Antimony-doped crystals: change in volume per atom and distance to the site's neighbours

This table covers change in volume per atom and distance to the site's neighbours for 13 antimony-doped crystals. The numbers come from calculations. They were run in VASP with r2SCAN+D3(BJ).

| crystal | crystal structure | defect | change in volume (%) | mean distance to neighbours (Å) |
|---|---|---|---|---|
| TaMoSeS3 | P3m1 | Sb-doped, cell of 24 atoms | 1.9 | 2.9048 |
| SnSeS | P2_1/m | Sb-doped, cell of 24 atoms | −1.0 | 2.9036 |
| HfTaTe4 | P2/m | Sb-doped, cell of 24 atoms | −0.4 | 2.8285 |
| Mo2SeS3 | P-3m1 | Sb-doped, cell of 36 atoms | 0.7 | 2.7846 |
| Mo2Se3S | P3m1 | Sb-doped, cell of 24 atoms | 1.2 | 2.7543 |
| MoSeS | P-3m1 | Sb-doped, cell of 36 atoms | 1.3 | 2.7486 |
| W2Mo2Se3S5 | P3m1 | Sb-doped, cell of 36 atoms | 1.6 | 2.7408 |
| VMoTe3Se | P3m1 | Sb-doped, cell of 24 atoms | −1.5 | 2.7388 |
| GeSnSe4 | P2/m | Sb-doped, cell of 24 atoms | 3.6 | 2.7178 |
| WMoSe2S2 | R3m | Sb-doped, cell of 24 atoms | 1.1 | 2.7149 |
| Pt2SnSe6 | P-3m1 | Sb-doped, cell of 36 atoms | −0.3 | 2.6265 |
| HgS | P3_221 | Sb-doped, cell of 24 atoms | −3.3 | 2.5722 |
| MoS2 | P6_3/mmc | Sb-doped, cell of 24 atoms | 3.9 | 2.5164 |

Compare the change in volume per atom with the distance to the site's neighbours. No clear pattern appears. Sb-doped TaMoSeS3 has the largest distance to the site's neighbours in the table, at 2.9048 Å. Sb-doped MoS2 has the smallest, at 2.5164 Å.